The table below gives the volume per atom and density of 18 crystals that contain nitrogen, as calculated with PBE in VASP.

| crystal | structure | volume per atom (Å³) | density (g/cm³) |
|---|---|---|---|
| BN | NiAs type | 5.4 | 3.79 |
| NbAl2N3 | P-3m1 | 11.2 | 4.67 |
| S3N2O | P6/mmm | 12.7 | 3.06 |
| Sr3AlN3 | P6_3/m | 19.6 | 4.02 |
| Zr5TiN6 | P4/mmm | 11.8 | 6.91 |
| TaN | Immm | 10.8 | 14.97 |
| Li3ZrN | P1 | 14.5 | 2.90 |
| LiSi3N2 | P6/mmm | 11.6 | 2.85 |
| Zr3AlN4 | I4/mmm | 11.5 | 6.46 |
| B2AsN | I-42d | 9.5 | 4.85 |
| MgSn2N2 | P-4m2 | 18.2 | 5.27 |
| Lu2AlN3 | Cmmm | 15.2 | 7.64 |
| Ge2N | cubic Laves | 16.8 | 5.25 |
| Si3N4 | P6_3/m | 10.6 | 3.13 |
| Al3BN2 | P4/mmm | 9.4 | 3.51 |
| Zn2GeN2 | P-3m1 | 12.7 | 6.07 |
| HfTi3N4 | Pm-3m | 10.2 | 7.67 |
| ScGa2N3 | Cmc2_1 | 12.7 | 4.95 |

The density and the volume per atom do not appear to be related in any systematic way here. Density is obtained as the mean atomic mass over the volume per atom. If the mass is given in u and the volume in Å³, the quotient is multiplied by 1.6605 to yield g/cm³. The values of volume per atom lie between 5.4 Å³, found for BN, and 19.6 Å³, found for Sr3AlN3. Of the crystals listed, 3 contain boron. Their mean volume per atom is 8.1 Å³, compared with 13.3 Å³ for the others.